Table of outward shift of the neighbours, maximum gap near the Fermi level and maximum shift of a host atom for point defects in crystals that contain silicon

Below you'll find 10 point defects in crystals that contain silicon with their outward shift of the neighbours, maximum gap near the Fermi level and maximum shift of a host atom. These are calculated values. The method was PBE, run in GPAW.

| crystal | crystal structure | defect | mean outward shift of neighbours (Å) | max. gap near the Fermi level (eV) | max. shift of a host atom (Å) |
|---|---|---|---|---|---|
| Ge2SiN4 | I-42d | Si-on-Ge antisite, cell of 28 atoms | -0.1 | 2.27 | 0.1 |
| Si2GeN4 | Pm | N vacancy (site 7 of 8), cell of 27 atoms | -0.1 | 0.95 | 0.2 |
| SiGe2 | P3m1 | Si-on-Ge antisite (site 8 of 8), cell of 36 atoms | 0.0 | 0.42 | 0.0 |
| SiC | P6_3mc | C vacancy (site 3 of 3), cell of 47 atoms | 0.0 | 0.60 | 0.1 |
| SiGe | P3m1 | Ge-on-Si antisite (next to 1 Ge and 3 Si), cell of 24 atoms | 0.0 | 0.46 | 0.0 |
| ZnSiCl6 | R-3 | Si-on-Zn antisite, cell of 32 atoms | 0.1 | 1.65 | 0.1 |
| Si3GeO8 | C2 | Ge-on-Si antisite (site 2 of 2), cell of 24 atoms | 0.1 | 4.27 | 0.2 |
| Si4SnC5 | R3m | Sn-on-Si antisite (site 3 of 4), cell of 30 atoms | 0.2 | 1.22 | 0.2 |
| ZrSiO4 | I4_1/a | Zr-on-Si antisite, cell of 24 atoms | 0.3 | 4.19 | 0.3 |
| Si3N4 | Fd-3m | Si vacancy (4-fold site), cell of 27 atoms | 0.3 | 2.08 | 0.3 |

Crystals with a larger maximum shift of a host atom mostly have a larger maximum gap near the Fermi level as well. It is a tendency, not a strict rule. The N vacancy in Si2GeN4 and the Si-on-Ge antisite in Ge2SiN4 go against this. The N vacancy in Si2GeN4 has the larger maximum shift of a host atom, 0.2 Å against 0.1 Å. Yet its maximum gap near the Fermi level is smaller, 0.95 eV against 2.27 eV.